**Density of states near the Fermi level and elastic constant C12 in a set of crystals that contain magnesium**

Listed here are 8 crystals that contain magnesium with their density of states near the Fermi level and elastic constant C12, calculated at the LDA level using GPAW 26.7.0.

```
crystal                DOS within 0.2 eV of the Fermi level (states/eV per atom)  C12 (GPa)
LiMgAgSn (F-43m)                                                            0.17       63.0
MgCuPdSn (F-43m)                                                            0.24      115.0
MgAgPdSn (F-43m)                                                            0.25      107.9
LiMgRhSn (F-43m)                                                            0.40       89.2
Mg3Ni (Cu3Au type)                                                          0.41       57.3
MgNi2Sn (Heusler)                                                           0.47      125.3
MgNiP (half-Heusler)                                                        0.50       92.9
MgNiAs (half-Heusler)                                                       0.50       81.1
```

I find no clear connection between the density of states near the Fermi level and the elastic constant C12 of these crystals. The elastic constant C12 is highest for MgNi2Sn and lowest for Mg3Ni, with values of 125.3 GPa and 57.3 GPa. Averaged over the 5 crystals that contain tin, the elastic constant C12 is 100.1 GPa. For the rest of the table, the mean is 77.1 GPa.